### Films with (10-10) faces: ionisation energy, electron affinity and band gap

Listed are 13 films with (10-10) faces together with their ionisation energy, electron affinity and band gap. The values were calculated in ABINIT with PBEsol.

```
crystal             crystal structure                     film  ionisation energy (eV)  electron affinity (eV)  band gap (eV)
LiBr(10-10)                  wurtzite                    3.6 Å                    7.22                    1.87            5.4
Sr2MgH5Cl(10-10)                    –   9 Å, Cl at the surface                    3.99                    1.87            2.1
Sr2MgH5Br(10-10)                    –   9 Å, Br at the surface                    4.49                    2.47            2.0
Al6SeC3S2(10-10)                    –  10 Å, Al at the surface                    4.86                    3.33            1.5
ScAl5SeC3S2(10-10)                  –  10 Å, Sc at the surface                    3.46                    1.97            1.5
Al5GaSeC3S2(10-10)                  –  10 Å, Ga at the surface                    5.05                    3.62            1.4
LiAgF2(10-10)                    R-3m                    5.1 Å                    5.74                    4.48            1.3
Al5InSeC3S2(10-10)                  –  10 Å, In at the surface                    4.60                    3.69            0.9
BP(10-10)                    wurtzite                    5.5 Å                    5.43                    4.59            0.8
Si(10-10)                    P6_3/mmc         13.3 Å, H-capped                    4.47                    3.89            0.6
TiSiC2(10-10)                  P6_3mc                   14.0 Å                    4.90                    4.38            0.5
LiAuF6(10-10)                     R-3                    4.3 Å                    7.89                    7.54            0.4
Li3P(10-10)                  P6_3/mmc                   14.6 Å                    3.87                    3.57            0.3
```

The largest band gap in the table belongs to LiBr(10-10) (5.4 eV), the smallest to Li3P(10-10) (0.3 eV). A tendency can be seen for the band gap to be smaller in those crystals whose electron affinity is larger. The tendency does not hold for LiAgF2(10-10) and Li3P(10-10). With an electron affinity of 4.48 eV, LiAgF2(10-10) exceeds Li3P(10-10) (3.57 eV) in this respect, but its band gap of 1.3 eV is larger than that of Li3P(10-10), which is 0.3 eV.